**Change in volume per atom, distance to the site's neighbours and substitution energy of point defects in crystals that contain nickel**

The table below lists change in volume per atom, distance to the site's neighbours and substitution energy for 10 point defects in crystals that contain nickel, calculated with PET-OMat-S in UPET 0.3.1.

\begin{tabular}{lrrrrr}
\hline
crystal & crystal structure & defect & change in volume (\%) & mean distance to neighbours (Å) & substitution energy (eV) \\
\hline
YNi5 & P6/mmm & Hf-doped, cell of 36 atoms & -1.09 & 2.97 & 0.210 \\
NiPd & WC type & Co-doped, cell of 36 atoms & 0.02 & 2.65 & -0.021 \\
FeNi6Pt & P4/mmm & Ag-doped, cell of 32 atoms & 0.33 & 2.60 & 0.947 \\
In2Ni & I4/mcm & Co-doped, cell of 24 atoms & 0.68 & 2.73 & 0.390 \\
NiPdSi2 & Pmn2\_1 & In-doped, cell of 32 atoms & 2.15 & 2.69 & 0.677 \\
Ni23B6 & Fm-3m & Pd-doped, cell of 29 atoms & 1.23 & 2.47 & -0.241 \\
ScNi2 & cubic Laves & Ca-doped, cell of 24 atoms & 1.48 & 2.95 & 1.180 \\
HfCoNiSi2 & I-4m2 & Ga-doped, cell of 25 atoms & 0.94 & 2.35 & 1.058 \\
FeNi3 & Cu3Au type & Ta-doped, cell of 32 atoms & 2.17 & 2.57 & 0.209 \\
V2CoNiSi2 & P-4m2 & Nb-doped, cell of 24 atoms & 1.69 & 2.63 & 0.054 \\
\hline
\end{tabular}

The highest substitution energy in the table belongs to Ca-doped ScNi2 at 1.180 eV, the lowest to Pd-doped Ni23B6 at -0.241 eV. Across these crystals, distance to the site's neighbours and substitution energy vary without a clear connection. A similar distance to the site's neighbours does not mean a similar substitution energy: Hf-doped YNi5 and Ca-doped ScNi2 have 2.97 Å and 2.95 Å, but 0.210 eV and 1.180 eV.

Defect energies are given for neutral defects, with atoms exchanged with the pure elements.